**Computed maximum zone-centre phonon frequency without LO shift, formation energy and mean nearest-neighbour distance for a set of crystals of space group P-6m2 that contain oxygen**

Listed in this table are 9 crystals of space group P-6m2 that contain oxygen, together with their maximum zone-centre phonon frequency without LO shift, formation energy and mean nearest-neighbour distance. All values were calculated with SevenNet-l3i5 using SevenNet 0.13.0.

```
crystal    max. phonon at Γ, no LO shift (cm⁻¹)  formation energy (eV/atom)  mean nearest-neighbour distance (Å)
NaZnCO3F                                 1435.2                     -1.7319                               1.6580
Ga2CdSiO6                                 965.6                     -1.4833                               1.8851
Na2LiAsO4                                 884.1                     -1.2813                               1.9730
Na2LiNbO4                                 763.2                     -1.7813                               2.0687
Al2CdSnO6                                 709.8                     -1.5716                               2.0111
ZnAl2PbO6                                 700.8                     -1.4749                               2.0383
In2CdSnO6                                 640.5                     -1.2959                               2.0981
Ga2CdSnO6                                 633.8                     -1.1890                               2.0434
Ga2CO                                     512.0                     -0.4050                               2.0452
```

Taken as a whole, the table shows a lower formation energy for crystals whose maximum zone-centre phonon frequency without LO shift is higher. Compare Ga2CdSiO6 and Na2LiNbO4: the maximum zone-centre phonon frequency without LO shift is higher for Ga2CdSiO6 (965.6 cm⁻¹ against 763.2 cm⁻¹), whereas the formation energy of Ga2CdSiO6 is higher (-1.4833 eV/atom against -1.7813 eV/atom). This does not follow the tendency.